Comparison of crystals that contain nickel by maximum zone-centre phonon frequency without LO shift, Young's modulus and bulk modulus

This entry collects 13 crystals that contain nickel. For each one, the maximum zone-centre phonon frequency without LO shift, Young's modulus and bulk modulus were calculated with MACE-MPA-0, and the runs were done in MACE.

| crystal | structure | max. phonon at Γ, no LO shift (cm⁻¹) | Young's modulus (GPa) | bulk modulus (GPa) |
|---|---|---|---|---|
| NiPd2PtSi4 | Pm | 373.81 | 172.1 | 155.5 |
| Al3NiPt | P3m1 | 355.63 | 192.9 | 147.4 |
| GdAl3Ni | I4mm | 348.31 | 125.3 | 84.1 |
| Ni4SiGe3 | Cm | 341.58 | 158.4 | 135.6 |
| HfNiSi2 | P4/mmm | 325.89 | 153.8 | 174.8 |
| Fe4CoNi | Amm2 | 277.43 | 209.1 | 194.7 |
| Co3NiCu2 | Cm | 271.09 | 221.5 | 178.8 |
| CoNi3Pd2 | Amm2 | 238.88 | 219.3 | 188.5 |
| Co2NiCu2 | Immm | 234.82 | 188.5 | 159.7 |
| Ni6Cu2AuSn3 | Immm | 222.14 | 90.5 | 151.2 |
| In3Ni2Cu | Cmmm | 215.62 | 108.2 | 86.6 |
| Ta2Ni3 | P4/nmm | 203.02 | 199.7 | 178.1 |
| NiRh2 | Immm | 188.78 | 283.5 | 245.1 |

Crystals with a higher bulk modulus tend to have a higher Young's modulus as well, though the trend has exceptions. A case that breaks the pattern is HfNiSi2. Its bulk modulus of 174.8 GPa is higher than the 147.4 GPa of Al3NiPt, and yet its Young's modulus, at 153.8 GPa, is lower than the 192.9 GPa of Al3NiPt. The highest Young's modulus in the table belongs to NiRh2, at 283.5 GPa. At the other end, Ni6Cu2AuSn3 has the lowest Young's modulus, at 90.5 GPa.